For 10 crystals that contain tantalum, we collect here the densities of states near the Fermi level as calculated with AM05 using VASP. We used crystal structures relaxed earlier with PBEsol. The mean atomic mass in the table requires no calculation, since it follows from the formula.

```
crystal	mean atomic mass (u)	DOS within 0.2 eV of the Fermi level (states/eV per atom)
TaSiC2 (P6_3mc)	58.3	0.342
TaW (Cmmm)	182.4	0.724
TaSi3C4 (Pm)	39.2	0.219
TaWC (P3m1)	125.6	0.326
Zr2TaMoSi4 (Pmm2)	71.5	0.524
Ta2SiGe (Pmc2_1)	115.7	0.717
TaNb (Cmmm)	136.9	1.365
TiTaSiGe (Pmmm)	82.4	0.534
TaWMo2C4 (P-6m2)	75.6	0.302
Ta2NbGe6 (C222)	99.0	0.389
```

Among these crystals, TaNb has the highest density of states near the Fermi level at 1.365 states/eV per atom, while TaSi3C4 has the lowest at 0.219 states/eV per atom. There is a general trend for the mean atomic mass to be higher where the density of states near the Fermi level is higher. Zr2TaMoSi4 does not fit this tendency: its density of states near the Fermi level is higher than that of TaWC (0.524 states/eV per atom against 0.326 states/eV per atom), yet its mean atomic mass is lower (71.5 u against 125.6 u). On average, the density of states near the Fermi level comes to 0.297 states/eV per atom for the 4 crystals that contain carbon and to 0.709 states/eV per atom for the others. TaW and Ta2SiGe have nearly the same density of states near the Fermi level (0.724 states/eV per atom and 0.717 states/eV per atom), yet their mean atomic mass values differ clearly, at 182.4 u and 115.7 u.